I calculated the density and elastic constant C11 of 8 crystals that contain platinum with PBEsol, using the unnamed plane-wave code, and put the results in the table below.

| crystal | structure | density (g/cm³) | C11 (GPa) |
|---|---|---|---|
| NbPtMo2 | P4_2/mmc | 12.6 | 498.6 |
| Ta2Pt | I4/mcm | 17.8 | 385.7 |
| NbPt2 | I4/mmm | 16.8 | 303.3 |
| Al2NiPt | I4/mmm | 9.7 | 281.6 |
| TiPtGe | half-Heusler | 10.1 | 223.6 |
| CuAgPt | half-Heusler | 12.5 | 189.2 |
| Zn3Pt | P-6m2 | 11.4 | 179.8 |
| Y2ZnPt | P4/mmm | 8.6 | 139.7 |

Ta2Pt has the highest density in the table at 17.8 g/cm³, and Y2ZnPt has the lowest density at 8.6 g/cm³. In general, the elastic constant C11 and the density go up together here. Where the elastic constant C11 is higher, the density tends to be higher too. It doesn't hold for every pair. For Al2NiPt I get an elastic constant C11 of 281.6 GPa and a density of 9.7 g/cm³, for CuAgPt an elastic constant C11 of 189.2 GPa and a density of 12.5 g/cm³, so Al2NiPt has the higher elastic constant C11 but its density is lower.